**Computed effective electron mass and minimum direct gap across crystals of space group P4/mmm**

This table collects calculated effective electron mass and minimum direct gap for 8 crystals of space group P4/mmm, obtained with mBJ in VASP. These calculations start from structures relaxed with another method, r2SCAN. Mean atomic masses are taken from the formulas, while all other values are calculated.

```
crystal     mean atomic mass (u)  electron mass (mₑ)  minimum direct gap (eV)
BaCaZr2O6                   45.6               0.608                      4.6
Mg3BN3                      18.0               0.372                      1.4
BaHf2SnO6                   70.9               0.783                      3.9
Rb2SnPbF6                   61.1               0.549                      3.1
Sr3Zr2HfO9                  51.2               0.629                      4.8
K2SnPbF6                    51.8               0.597                      3.2
Cs2SnPbF6                   70.6               0.468                      2.9
BaZr2PbO6                   62.3               0.674                      4.5
```

Crystals with a larger minimum direct gap mostly have a larger effective electron mass as well, though not without exception. Compare BaCaZr2O6 and BaHf2SnO6: the minimum direct gap is 4.6 eV for BaCaZr2O6 and 3.9 eV for BaHf2SnO6, yet the effective electron mass of BaCaZr2O6, 0.608 mₑ, is smaller than that of BaHf2SnO6, 0.783 mₑ.

The results say nothing about whether all of these crystals can be made, and some of them exist only on paper.